### Density, density of states near the Fermi level and mean nearest-neighbour distance across crystals that contain palladium

Using GPAW at the RPBE level, we have calculated the density, density of states near the Fermi level and mean nearest-neighbour distance of 13 crystals that contain palladium, and the table below sets them side by side.

```
crystal             density (g/cm³)  DOS within 0.2 eV of the Fermi level (states/eV per atom)  mean nearest-neighbour distance (Å)
CaPd2As2 (I4/mmm)               6.7                                                        0.4                                 2.71
NiPdSi2 (P4mm)                  6.8                                                        0.3                                 2.40
SrPd2As2 (I4/mmm)               7.1                                                        0.4                                 2.77
LaPd2Si2 (I4/mmm)               7.1                                                        0.5                                 2.64
BaPd2As2 (I4/mmm)               7.3                                                        0.5                                 2.80
LaPd2As2 (I4/mmm)               8.1                                                        0.3                                 2.73
ScPd3 (Cu3Au type)              9.2                                                        0.6                                 2.86
LaPd3 (Cu3Au type)              9.7                                                        0.3                                 3.02
VPd3 (Cu3Au type)              10.1                                                        1.3                                 2.78
AgPd2Sn (F-43m)                10.2                                                        0.4                                 2.85
InAuPd3Sn (P3m1)               11.5                                                        0.4                                 2.77
AuPd3SnBi (P3m1)               12.0                                                        0.5                                 2.84
AuPd3 (Cu3Au type)             13.0                                                        1.3                                 2.86
```

The density is highest for AuPd3, where it reaches 13.0 g/cm³, and lowest for CaPd2As2, where it comes to 6.7 g/cm³. On the whole, crystals with a higher density also tend to have a larger mean nearest-neighbour distance, although the trend is not without exceptions. Looking closely, InAuPd3Sn and ScPd3 do not fit the pattern. The density is 11.5 g/cm³ for InAuPd3Sn and 9.2 g/cm³ for ScPd3, while the mean nearest-neighbour distance is 2.77 Å for InAuPd3Sn and 2.86 Å for ScPd3, so the mean nearest-neighbour distance of InAuPd3Sn is smaller. In the series CaPd2As2 6.7 g/cm³, SrPd2As2 7.1 g/cm³, BaPd2As2 7.3 g/cm³, only one element changes, moving down a group of the periodic table, and the density rises at every step.